Each row is one of 8 films that contain titanium. The columns give the density of states near the Fermi level and work function. These are calculated values, obtained with PBEsol in VASP 6.6.1. The crystal structures were relaxed with LDA before these calculations.

| crystal | crystal structure | film | DOS within 0.2 eV of the Fermi level (states/eV per atom) | work function (eV) |
|---|---|---|---|---|
| TiAlRu2(110) | – | 8 Å, Ti at the surface | 0.80 | 4.87 |
| TiMo(010) | Cmmm | 13.8 Å | 1.13 | 4.76 |
| TiWCN(11-20) | P3m1 | 8.6 Å | 0.67 | 4.25 |
| TiGe2(100) | Fddd | 6.2 Å | 0.87 | 4.08 |
| TiSi(010) | Pnma | 7.2 Å | 0.68 | 4.01 |
| TiS(10-10) | NiAs type | 8.3 Å | 1.09 | 3.95 |
| ZrTiN(100) | Pmn2_1 | 4.7 Å | 1.00 | 3.43 |
| HfTiN2(110) | P4/mmm | 6.5 Å | 0.43 | 2.43 |

Knowing the work function of a crystal here does not help predict its density of states near the Fermi level. Among these crystals, the work function of TiAlRu2(110) is largest, at 4.87 eV. The work function of HfTiN2(110) is smallest, at 2.43 eV. Mean work function: 3.37 eV for the 3 crystals that contain nitrogen, 4.33 eV for the others. Compare TiSi(010) (work function 4.01 eV, density of states near the Fermi level 0.68 states/eV per atom) with TiS(10-10) (work function 3.95 eV, density of states near the Fermi level 1.09 states/eV per atom). The work function is close, the density of states near the Fermi level is clearly different.